Below are 11 crystals that contain iron. Their mean nearest-neighbour distance and degree of spin polarisation near the Fermi level were calculated with optB88-vdW. The program was SIESTA 5.4.2. The mean atomic mass is not a result of the calculations. It follows from the formula.

```
crystal    structure  mean nearest-neighbour distance (Å)  degree of spin polarisation (%)  mean atomic mass (u)
Zr2FeNi3        R-3m                                2.587                             33.0                    69
FeO         P4_2/mmc                                1.915                             68.2                    36
ZnFeNi2         Pmmm                                2.495                             53.1                    60
FeCl2           R-3m                                2.477                            100.0                    42
FeCoO4          P2/m                                1.880                             71.1                    30
FeCo2Ni       P4/mmm                                2.490                             61.2                    58
FeClO           Pmmn                                2.077                             39.6                    36
Fe3Co3Ni2       Pmmm                                2.474                             57.3                    58
YFe2ReSi2       Cmmm                                2.504                             28.2                    74
FeRu           Fd-3m                                2.625                             11.9                    78
Fe3Co3Pt2       Pmmm                                2.580                             59.8                    92
```

Compare the degree of spin polarisation near the Fermi level with the mean nearest-neighbour distance. Where the degree of spin polarisation near the Fermi level is higher, the mean nearest-neighbour distance tends to be smaller. An exception is FeCo2Ni. Its degree of spin polarisation near the Fermi level of 61.2 % is higher than the 39.6 % of FeClO. Its mean nearest-neighbour distance of 2.490 Å is larger than the 2.077 Å of FeClO. The degree of spin polarisation near the Fermi level ranges from 11.9 % for FeRu to 100.0 % for FeCl2.